### Mean nearest-neighbour distance and density across crystals of space group Pmmm

The following table gathers the mean nearest-neighbour distance and density of 9 crystals of space group Pmmm. All values come from calculations with SevenNet-l3i5+D3(BJ), carried out in SevenNet.

| crystal | mean nearest-neighbour distance (Å) | density (g/cm³) |
|---|---|---|
| Si3SnO8 | 1.8063 | 5.1 |
| Mg3ZnF8 | 1.9980 | 3.6 |
| Mg3CdF8 | 2.0191 | 3.8 |
| Mg3HgF8 | 2.0236 | 4.6 |
| KZr2AlO6 | 2.0351 | 3.9 |
| SrCaTiMnO6 | 2.0685 | 4.8 |
| RbHf2AlSO5 | 2.0975 | 5.9 |
| BaSrZrHfO6 | 2.2505 | 6.7 |
| BaZrHfPbO6 | 2.2566 | 8.0 |

On the whole, crystals with a higher density also tend to have a larger mean nearest-neighbour distance, although the trend is not without exceptions. The tendency does not hold for Si3SnO8 and KZr2AlO6. With a higher density (5.1 g/cm³ against 3.9 g/cm³), Si3SnO8 still has a smaller mean nearest-neighbour distance (1.8063 Å against 2.0351 Å). In the series Mg3ZnF8 1.9980 Å, Mg3CdF8 2.0191 Å, Mg3HgF8 2.0236 Å, only one element changes, moving down a group of the periodic table, and the mean nearest-neighbour distance rises at every step. The mean nearest-neighbour distance is largest for BaZrHfPbO6, where it reaches 2.2566 Å, and smallest for Si3SnO8, where it comes to 1.8063 Å.

Calculations of this type leave open whether all the crystals listed can be made, and some of them have so far existed only on paper.